The table below collects the distance to the site's neighbours and substitution energy for 7 aluminium-doped crystals, computed with MACE-MPA-0 in MACE.

```json
[
  {"crystal": "ThSiS", "crystal structure": "I4/mmm", "defect": "Al-doped, cell of 30 atoms", "mean distance to neighbours (Å)": 2.940, "substitution energy (eV)": 0.64},
  {"crystal": "Si5Pb", "crystal structure": "P3m1", "defect": "Al-doped, cell of 24 atoms", "mean distance to neighbours (Å)": 2.438, "substitution energy (eV)": -1.02},
  {"crystal": "MgCu4Sn", "crystal structure": "F-43m", "defect": "Al-doped, cell of 24 atoms", "mean distance to neighbours (Å)": 2.953, "substitution energy (eV)": 0.58},
  {"crystal": "TaGe2", "crystal structure": "P6_222", "defect": "Al-doped, cell of 27 atoms", "mean distance to neighbours (Å)": 2.781, "substitution energy (eV)": -0.33},
  {"crystal": "GaFe3", "crystal structure": "Cu3Au type", "defect": "Al-doped, −0.75% biaxial strain in the (001) plane, cell of 32 atoms", "mean distance to neighbours (Å)": 2.577, "substitution energy (eV)": -0.31},
  {"crystal": "Si3GeO8", "crystal structure": "Immm", "defect": "Al-doped, cell of 36 atoms", "mean distance to neighbours (Å)": 1.889, "substitution energy (eV)": 0.03},
  {"crystal": "MgHfSi2O7", "crystal structure": "C2", "defect": "Al-doped, cell of 44 atoms", "mean distance to neighbours (Å)": 1.993, "substitution energy (eV)": 0.73}
]
```

- Nothing in the table has a distance to the site's neighbours above that of Al-doped MgCu4Sn, 2.953 Å, or below that of Al-doped Si3GeO8, 1.889 Å.
- Here the substitution energy doesn't say much about the distance to the site's neighbours, and the two don't line up in any clear way.
- Here's one grouping: 4 crystals that contain silicon, with a mean distance to the site's neighbours of 2.315 Å, and the others, with a mean of 2.770 Å.

Here we treat the defects as neutral, and the energies assume atoms are exchanged with the pure elements.